We ran PBEsol calculations in VASP on 8 crystals that contain nickel, and the table shows the resulting density of states near the Fermi level, maximum atomic spin moment and degree of spin polarisation near the Fermi level. Before these calculations, all structures were relaxed with LDA. While the other values are calculated, the mean atomic mass is read off from the composition given by the formula.

```
crystal     structure  mean atomic mass (u)  DOS within 0.2 eV of the Fermi level (states/eV per atom)  max. spin moment of an atom (μB)  degree of spin polarisation (%)
Ni6Pt            C2/m                 78.18                                                      1.596                               0.7                               74
NiPd             R-3m                 82.56                                                      1.542                               0.8                               75
MnCoNi3Pd3      P-4m2                 76.15                                                      1.409                               3.2                               65
MnCoNi3Pt3      P-4m2                109.40                                                      1.320                               3.1                               48
Co2Ni2Cu          R3m                 59.76                                                      1.038                               1.6                               68
NiAu           P6/mmm                127.83                                                      0.993                               0.5                               57
FeNi             R-3m                 57.27                                                      0.981                               2.3                               32
Fe2Co3Ni3       P-4m2                 58.07                                                      0.770                               2.6                               42
```

Of all the crystals in the table, NiPd has the highest degree of spin polarisation near the Fermi level at 75 %, while FeNi has the lowest at 32 %. Crystals with a higher degree of spin polarisation near the Fermi level mostly have a higher density of states near the Fermi level as well, although the trend is not strict. One exception to this is NiPd, which has a higher degree of spin polarisation near the Fermi level than Ni6Pt (75 % against 74 %), yet its density of states near the Fermi level of 1.542 states/eV per atom is lower than the 1.596 states/eV per atom of Ni6Pt.